None of the values below were measured. The minimum direct gaps of these 14 crystals that contain zinc were calculated with HSE06@PBE in GPAW 26.7.0. Before these calculations, the crystal structures had been relaxed with PBE. Mean atomic mass comes straight from the formula rather than from the calculations.

| crystal | structure | minimum direct gap (eV) | mean atomic mass (u) |
|---|---|---|---|
| Zn2TeSe | P3m1 | 1.216 | 84.33 |
| ZnGa2Te4 | I-4 | 1.674 | 102.18 |
| ZnIn2Se4 | I-4 | 1.702 | 87.27 |
| MgZn3Te4 | P3m1 | 1.988 | 91.36 |
| SrZnTeO | Cmcm | 2.235 | 74.15 |
| ZnAl2Se4 | spinel | 2.364 | 62.18 |
| ZnSnO3 | Pnma | 2.648 | 46.42 |
| MgZnSe2 | Pmc2_1 | 2.721 | 61.91 |
| MgZn3O4 | I-42m | 2.992 | 35.56 |
| Mg5ZnS6 | R3 | 4.125 | 31.61 |
| HfZn2O4 | spinel | 4.288 | 53.32 |
| Mg3ZnO4 | P-43m | 4.313 | 25.29 |
| MgZnW2O8 | P2 | 4.942 | 48.78 |
| HfZnO3 | R3c | 5.137 | 58.37 |

- HfZnO3 tops the list for minimum direct gap with 5.137 eV, while Zn2TeSe comes last with 1.216 eV.
- Where the minimum direct gap is larger, the mean atomic mass is mostly lower.
- HfZnO3 and MgZn3O4 go against this tendency. HfZnO3 has the larger minimum direct gap (5.137 eV against 2.992 eV), yet its mean atomic mass is higher than that of MgZn3O4: 58.37 u compared with 35.56 u.
- The 4 crystals that contain tellurium have a mean minimum direct gap of 1.778 eV, the others one of 3.523 eV.